The following table summarizes the minimum optical phonon frequency, Young's modulus and elastic constant C13 of 15 crystals of space group P-3m1, as calculated with UPET 0.3.1 at the PET-OMAD-S level.

```
crystal,min. optical phonon at Γ (cm⁻¹),Young's modulus (GPa),C13 (GPa)
IrRu,105.1,484,212.91
ZrMo3C2N2,104.3,409,209.90
Zr2VC3,168.6,415,144.23
Cu2Ir,93.7,232,120.00
Hf4Ti2CN5,53.3,362,110.42
Ti2Nb4C3,44.7,172,93.23
Zr4Al2CN,67.7,203,71.94
Al3AsP2,96.2,119,71.59
Al3Ni2,199.7,215,64.11
Cd6SeS5,39.3,90,55.56
MgTl2C2,43.9,47,44.40
GaIn2Se3,62.3,52,36.82
SrZn2P2,86.9,110,36.04
Pb3TeSe2,41.9,61,35.90
BaMg2As2,91.1,79,25.15
```

Crystals with a higher Young's modulus tend to have a higher minimum optical phonon frequency as well. Contrary to this tendency, Hf4Ti2CN5 has a higher Young's modulus than Al3AsP2 (362 GPa against 119 GPa), while its minimum optical phonon frequency is lower (53.3 cm⁻¹ against 96.2 cm⁻¹).

Whether all of these crystals can actually be prepared is not shown by calculations of this type, and some of them exist only as theoretical structures.